### Point defects in crystals that contain chlorine: change in volume per atom, maximum atomic spin moment and distance to the site's neighbours

The table lists change in volume per atom, maximum atomic spin moment and distance to the site's neighbours for 8 point defects in crystals that contain chlorine, calculated with PBE in VASP 6.6.1.

```
crystal     crystal structure                      defect  change in volume (%)  max. spin moment of an atom (μB)  mean distance to neighbours (Å)
Cs2GeCl6                Fm-3m  Al-doped, cell of 36 atoms                 -0.21                              0.11                           2.3371
RbVCl3               P6_3/mmc                     16.7% S                 -2.60                              2.22                           2.3407
Sr2NCl                   R-3m  In-doped, cell of 28 atoms                 -0.62                              0.21                           2.3689
ScAlCl6                   R-3  Hg-doped, cell of 32 atoms                  3.23                              0.07                           2.6269
Cs2LiLuCl6              Fm-3m  Ce-doped, cell of 40 atoms                  1.86                              0.99                           2.7505
SrCl2                fluorite                      25% Se                  4.48                              0.46                           3.1732
CsRb3ICl3               Pm-3m  Te-doped, cell of 32 atoms                  0.19                              0.42                           3.5387
LaClO                  P4/nmm  Te-doped, cell of 24 atoms                  5.34                              0.38                           3.6667
```

The change in volume per atom and the distance to the site's neighbours tend to rise together: a larger change in volume per atom mostly comes with a larger distance to the site's neighbours. Compare Hg-doped ScAlCl6 and Te-doped CsRb3ICl3: the change in volume per atom is larger for Hg-doped ScAlCl6 (3.23 %, against 0.19 %), but the distance to the site's neighbours is smaller (2.6269 Å, against 3.5387 Å). The largest distance to the site's neighbours belongs to Te-doped LaClO (3.6667 Å), the smallest to Al-doped Cs2GeCl6 (2.3371 Å).